In the following table, 7 crystals of space group I-4m2 that contain sulfur are compared by their maximum zone-centre phonon frequency without LO shift and elastic constant C12, as calculated with PBE in VASP.

| crystal | max. phonon at Γ, no LO shift (cm⁻¹) | C12 (GPa) |
|---|---|---|
| Hg3TeS2 | 232 | 26 |
| CdHg4S5 | 257 | 30 |
| Zn3TeS2 | 291 | 26 |
| Mg3Te2S | 309 | 24 |
| Mg5Te2SeS2 | 341 | 26 |
| Mg3Se2S | 344 | 27 |
| MgZn2SeS2 | 351 | 29 |

Knowing the elastic constant C12 of a crystal in this table gives little indication of its maximum zone-centre phonon frequency without LO shift.